**Table: band gap, mean nearest-neighbour distance and density for crystals that contain oxygen**

The table below lists the band gap, mean nearest-neighbour distance and density of 11 crystals that contain oxygen, all calculated with PBEsol in VASP.

```
crystal	band gap (eV)	mean nearest-neighbour distance (Å)	density (g/cm³)
TlW2BiO6 (Pmm2)	0.000	2.11	11.3
MnFePb2O6 (P4/mmm)	0.000	2.07	9.2
Lu6AlGaO12 (R-3)	3.889	2.03	8.9
TiSiPb2O6 (P4/mmm)	0.942	2.01	8.7
Ba3HfPb2O9 (P4/mmm)	0.000	2.27	8.4
Lu4ScAl2GaO12 (R3)	3.825	2.00	7.8
InCu3O2 (Cmme)	0.000	1.91	6.3
YZrNO2 (Pmma)	0.873	2.09	5.5
CdHBrO (P6_3mc)	1.548	1.76	5.4
MgZn5O6 (R3)	1.089	1.97	5.2
NaO2 (rutile)	0.000	1.63	2.4
```

The density and the mean nearest-neighbour distance mostly rise together here, with a few crystals out of step. Take MnFePb2O6 (density 9.2 g/cm³, mean nearest-neighbour distance 2.07 Å) and Ba3HfPb2O9 (density 8.4 g/cm³, mean nearest-neighbour distance 2.27 Å). The first has the higher density, but its mean nearest-neighbour distance is smaller, which goes against the trend. A further exception comes from comparing TiSiPb2O6 with YZrNO2. For density, TiSiPb2O6 reaches 8.7 g/cm³ and YZrNO2 reaches 5.5 g/cm³, so the density of TiSiPb2O6 is higher. Even so, the mean nearest-neighbour distance of TiSiPb2O6 (2.01 Å) is smaller than that of YZrNO2 (2.09 Å).